### Computed work function, surface energy, density of states near the Fermi level and mean nearest-neighbour distance of films with (111) faces

The following table gives the work function, surface energy, density of states near the Fermi level and mean nearest-neighbour distance of 9 films with (111) faces. The values are results of PBEsol calculations carried out in GPAW 26.7.0.

| crystal | crystal structure | film | work function (eV) | surface energy (J/m²) | DOS within 0.2 eV of the Fermi level (states/eV per atom) | mean nearest-neighbour distance (Å) |
|---|---|---|---|---|---|---|
| CoSi2(111) | fluorite | 6.1 Å | 5.2 | 1.66 | 0.6 | 2.28 |
| Cu3Au(111) | Cu3Au type | 4.3 Å | 5.1 | 1.36 | 0.3 | 2.57 |
| NbCo3(111) | Cu3Au type | 8.3 Å | 5.0 | 3.00 | 1.6 | 2.47 |
| Cu(111) | fcc | 10.3 Å | 4.9 | 1.62 | 0.3 | 2.52 |
| Ge(111) | Pm-3m | 7.7 Å | 4.7 | 0.82 | 0.5 | 2.57 |
| In2Au(111) | antifluorite | 15.1 Å | 4.1 | 0.69 | 0.4 | 2.82 |
| Sc3Al(111) | Cu3Au type | 12.6 Å | 3.8 | 1.41 | 1.5 | 3.03 |
| Ta(111) | bcc | 5.7 Å | 3.7 | 2.99 | 1.1 | 2.67 |
| Nb(111) | bcc | 5.7 Å | 3.7 | 2.65 | 0.9 | 2.62 |

Sorting the table by surface energy shows the density of states near the Fermi level increasing for the most part. The tendency fails for Cu(111) relative to Ge(111): the surface energy is higher for Cu(111) (1.62 J/m², as against 0.82 J/m²), whereas the density of states near the Fermi level is lower (0.3 states/eV per atom, as against 0.5 states/eV per atom). CoSi2(111) and Sc3Al(111) likewise depart from the tendency. With 1.66 J/m² against 1.41 J/m², CoSi2(111) has the higher surface energy, but its density of states near the Fermi level (0.6 states/eV per atom) is lower than that of Sc3Al(111) (1.5 states/eV per atom).